Band gap, effective electron mass and effective hole mass for a set of crystals that contain zinc

I calculated band gap, effective electron mass and effective hole mass for 11 crystals that contain zinc with SCAN, using VASP. The results are collected in the table below. I took the crystal structures from a previous relaxation with PBEsol.

```
crystal            band gap (eV)  electron mass (mₑ)  hole mass (mₑ)
Zn3GaBN4 (Cc)              0.886               0.258            0.95
Zn3AlGaN4 (Cc)             1.101               0.241            1.09
MgZn4Te2Se3 (R3m)          1.198               0.142            0.27
MgZn3O4 (Amm2)             1.681               0.253            0.71
ZnGa2Se4 (I-4)             1.939               0.158            0.31
Zn4SiGe2SnN8 (P1)          2.025               0.202            0.57
Zn3Se2S (Imm2)             2.044               0.145            0.31
MgZn3Se4 (Cm)              2.058               0.143            0.39
ZnCr2O4 (spinel)           2.225               1.099            2.95
Mg3Zn2O5 (R-3m)            3.031               0.350            1.22
Zn3N2O8 (P2_1/c)           3.554               0.399            1.76
```

The effective electron mass and the effective hole mass tend to rise together: a larger effective electron mass usually comes with a larger effective hole mass. ZnGa2Se4 and MgZn3Se4 are an exception. ZnGa2Se4 has the larger effective electron mass (0.158 mₑ against 0.143 mₑ). Yet its effective hole mass is smaller, at 0.31 mₑ against 0.39 mₑ.